Calculated elastic constant C12, c-axis lattice thermal conductivity at 300 K and transverse speed of sound of crystals that contain indium

Listed here are the elastic constant C12, c-axis lattice thermal conductivity at 300 K and transverse speed of sound of 7 crystals that contain indium, as obtained from PET-OMat-S calculations run in UPET 0.3.1.

```
crystal,C12 (GPa),c-axis lattice thermal conductivity at 300 K (W/(m K)),transverse speed of sound (km/s)
In2AsP (P3m1),38,30.67,2.356
Al3Ga2InP6 (P3m1),49,18.59,3.609
Al2InP3 (P3m1),47,17.86,3.542
AlIn5As3P3 (P3m1),36,14.86,2.514
Al5InP6 (P3m1),53,13.52,3.928
InCuSe2 (I-42d),45,5.41,1.926
In6SbP5 (P3m1),37,5.18,2.345
```

No crystal in the table exceeds the elastic constant C12 of Al5InP6, which is 53 GPa, and none falls below that of AlIn5As3P3, which is 36 GPa. On the whole, a higher transverse speed of sound goes together with a higher elastic constant C12 in this table. Compare AlIn5As3P3 with InCuSe2. The transverse speed of sound of AlIn5As3P3 is higher (2.514 km/s against 1.926 km/s), while its elastic constant C12 is lower (36 GPa against 45 GPa), contrary to the tendency. The mean elastic constant C12 is 46 GPa for the 4 crystals that contain aluminium and 40 GPa for all others.